For this report, the density and volume per atom of 16 crystals of two elements were calculated with PBE using the unnamed code, and the results are collected in the following table. Unlike the other columns, the mean atomic mass was not calculated but taken from the formula of each crystal.

```
crystal,structure,density (g/cm³),volume per atom (Å³),mean atomic mass (u)
Ca2H5,P2/m,1.04,19.36,12
BN,Pnma,3.04,6.79,12
B5P,C2/m,2.71,8.70,14
AlO2,P4_2/nnm,2.95,11.06,20
Si3B,Pmmn,2.44,16.16,24
SnH2,I4_1/amd,4.70,14.22,40
AlNi,P6/mmm,4.72,15.07,43
HfO2,I4/mmm,10.45,11.15,70
Cd3N2,P6/mmm,4.17,29.06,73
Cs2Mg,antifluorite,2.02,79.47,97
Nb2Te,P-6m2,8.26,21.01,104
Ta3N2,P-6m2,14.71,12.89,114
CdTe4,I4/mmm,6.57,31.50,125
Bi3S2,R-3m,8.04,28.53,138
Tl2S,antifluorite,7.30,33.43,147
TaSb,P4/mmm,10.35,24.29,151
```

Crystals with a larger volume per atom tend to have a higher mean atomic mass as well, although this is a general tendency and not a strict rule. An example that breaks the trend is Ca2H5, whose volume per atom of 19.36 Å³ is larger than the 11.15 Å³ of HfO2, but whose mean atomic mass of 12 u is lower than the 70 u of HfO2. Compared with measurements, PBE usually predicts slightly larger volumes and hence slightly lower densities.